## Calculated density, volume per atom and net spin moment per atom for crystals that contain phosphorus

Here you will find 11 crystals that contain phosphorus, each with its density, volume per atom and net spin moment per atom as calculated in VASP 6.6.1 at the rev-vdW-DF2 level.

```
crystal      structure  density (g/cm³)  volume per atom (Å³)  net moment per atom (μB)
MnPTe3             R-3            6.334                  24.6                     0.331
VAgP2Se6            C2            4.965                  23.2                     0.200
Mn2As3P2Br3       P31m            4.692                  22.5                     0.874
CrPCl            P-6m2            3.267                  20.1                     0.767
Ni2P2Se3S3          R3            4.362                  19.5                     0.000
Fe2PBr            P3m1            4.921                  18.8                     0.005
Fe2PBr            P4mm            5.230                  17.7                     1.093
Mn2BiP2       P6_3/mmc            7.470                  16.9                     0.887
Co2PF              R3m            5.824                  12.0                     0.502
LiCoPO4            R-3            3.223                  11.8                     0.429
FeP               Pnma            6.399                  11.3                     0.000
```

The volume per atom and the density vary largely independently of each other across the table. Density is mass per volume, and per atom that means the mean atomic mass over the volume per atom. If mass is given in u and volume in Å³, the factor 1.6605 converts the ratio to g/cm³. Splitting the table helps here: 3 crystals contain manganese, with a mean volume per atom of 21.3 Å³, against 16.8 Å³ for the others.